# Results for crystals of space group F-43m that contain sulfur, density and volume per atom

Below, the density and volume per atom of 12 crystals of space group F-43m that contain sulfur are shown. These values were obtained from PBE calculations in VASP 6.6.1. Unlike the other columns, the mean atomic mass is taken from the formula. No calculation is needed for it.

```
crystal	density (g/cm³)	volume per atom (Å³)	mean atomic mass (u)
SiS5	1.87	27.88	31.40
ScSiS4	3.15	17.66	33.55
ZnS7	3.07	19.59	36.23
MgSeS4	3.48	18.42	38.59
VMoS4	5.20	14.65	45.86
Zn3CuS4	2.45	32.82	48.49
VSbS4	4.73	17.62	50.16
MnSnS4	4.34	19.26	50.31
HfSeS4	6.24	17.12	64.28
InReS4	6.85	17.34	71.55
BiSbS4	6.43	19.76	76.50
Hg2S	5.88	40.76	144.41
```

The mean atomic mass and the density tend to rise together. A higher mean atomic mass is mostly found with a higher density. Against this tendency, the density of Zn3CuS4 (2.45 g/cm³) is lower than that of ScSiS4 (3.15 g/cm³), although Zn3CuS4 has a higher mean atomic mass (48.49 u against 33.55 u). Heavier atoms are found in Zn3CuS4 than in ScSiS4. Even so, Zn3CuS4 is less dense. Density is the mean atomic mass divided by the volume per atom, and the volume per atom of Zn3CuS4 is 32.82 Å³, against 17.66 Å³ for ScSiS4. The larger volume is the reason. Of all entries, the density of InReS4 is highest (6.85 g/cm³). That of SiS5 is lowest (1.87 g/cm³).